Comparing minimum direct gaps across crystals of space group C2/m

For 14 crystals of space group C2/m, we compute the minimum direct gaps with TPSS, using VASP, and collect the results in the table below. Before these calculations, we relax the crystal structures with r2SCAN. The mean atomic mass does not come from the calculations. It follows directly from the chemical formula.

| crystal | mean atomic mass (u) | minimum direct gap (eV) |
|---|---|---|
| HfSi3S8 | 43 | 0.597 |
| RbSb2 | 110 | 0.770 |
| Si3Ge2 | 46 | 0.817 |
| CdSnO3 | 56 | 0.899 |
| HfMoN2O2 | 56 | 1.076 |
| BaBiO3 | 79 | 1.089 |
| TiGe3O8 | 33 | 2.080 |
| HfGe3O8 | 44 | 2.249 |
| SiGe3O8 | 31 | 2.592 |
| TiO2 | 27 | 3.042 |
| Mg3Zn2O5 | 28 | 3.424 |
| YGaO3 | 41 | 3.599 |
| HfSi3O8 | 33 | 3.630 |
| ZrO2 | 41 | 4.765 |

At 4.765 eV, the minimum direct gap of ZrO2 is the largest minimum direct gap in the table. The smallest minimum direct gap belongs to HfSi3S8, with 0.597 eV. As a rule, the table shows a smaller minimum direct gap for crystals whose mean atomic mass is higher. BaBiO3 does not follow this trend. Its mean atomic mass is higher than that of HfSi3S8 (79 u against 43 u), but its minimum direct gap is larger (1.089 eV against 0.597 eV). Likewise, ZrO2 does not follow the tendency when we compare it with TiO2. Its mean atomic mass is higher, 41 u against 27 u, but its minimum direct gap is larger, 4.765 eV against 3.042 eV. Taking the 11 crystals that contain oxygen as one group, we obtain a mean minimum direct gap of 2.586 eV. The other crystals give 0.728 eV.